Table of density, volume per atom and formation energy for crystals that contain scandium

Here we look at 12 crystals that contain scandium. Their density, volume per atom and formation energy were calculated with SevenNet-l3i5 in SevenNet 0.13.0 and are given in the table. The mean atomic mass simply follows from each formula and does not come from the calculations.

```json
[
  {"crystal": "LaScO3 (Pnma)", "density (g/cm³)": 5.67, "mean atomic mass (u)": 46, "volume per atom (Å³)": 13.577, "formation energy (eV/atom)": -3.5375},
  {"crystal": "YScO3 (R32)", "density (g/cm³)": 4.51, "mean atomic mass (u)": 36, "volume per atom (Å³)": 13.400, "formation energy (eV/atom)": -3.4920},
  {"crystal": "Sc2O3 (P-3m1)", "density (g/cm³)": 4.05, "mean atomic mass (u)": 28, "volume per atom (Å³)": 11.302, "formation energy (eV/atom)": -3.4305},
  {"crystal": "LaScTaNbO8 (I-4)", "density (g/cm³)": 6.30, "mean atomic mass (u)": 49, "volume per atom (Å³)": 12.863, "formation energy (eV/atom)": -3.0605},
  {"crystal": "Mg2Sc2AlGaO8 (Pm)", "density (g/cm³)": 3.80, "mean atomic mass (u)": 26, "volume per atom (Å³)": 11.329, "formation energy (eV/atom)": -2.8881},
  {"crystal": "Sc3AlInN5 (I4mm)", "density (g/cm³)": 5.08, "mean atomic mass (u)": 35, "volume per atom (Å³)": 11.332, "formation energy (eV/atom)": -1.2744},
  {"crystal": "YSc4In3N8 (Pm)", "density (g/cm³)": 6.00, "mean atomic mass (u)": 45, "volume per atom (Å³)": 12.545, "formation energy (eV/atom)": -1.0608},
  {"crystal": "ScIr2 (cubic Laves)", "density (g/cm³)": 14.01, "mean atomic mass (u)": 143, "volume per atom (Å³)": 16.969, "formation energy (eV/atom)": -0.7518},
  {"crystal": "ScNbRu2 (Heusler)", "density (g/cm³)": 8.69, "mean atomic mass (u)": 85, "volume per atom (Å³)": 16.237, "formation energy (eV/atom)": -0.5413},
  {"crystal": "LaScAl4 (Pmma)", "density (g/cm³)": 3.92, "mean atomic mass (u)": 49, "volume per atom (Å³)": 20.575, "formation energy (eV/atom)": -0.4825},
  {"crystal": "ScTaGe4 (F222)", "density (g/cm³)": 8.20, "mean atomic mass (u)": 86, "volume per atom (Å³)": 17.433, "formation energy (eV/atom)": -0.3800},
  {"crystal": "ScHf5 (P-62m)", "density (g/cm³)": 11.43, "mean atomic mass (u)": 156, "volume per atom (Å³)": 22.706, "formation energy (eV/atom)": -0.0281}
]
```

- Of the crystals in the table, ScHf5 has the largest volume per atom, at 22.706 Å³, and Sc2O3 has the smallest volume per atom, at 11.302 Å³.
- As a rule of thumb for this table, the mean atomic mass is higher in crystals whose volume per atom is larger.
- LaScAl4 and ScIr2 go against this. Although LaScAl4 has the larger volume per atom of the two, 20.575 Å³ against 16.969 Å³, its mean atomic mass is lower, 49 u against 143 u.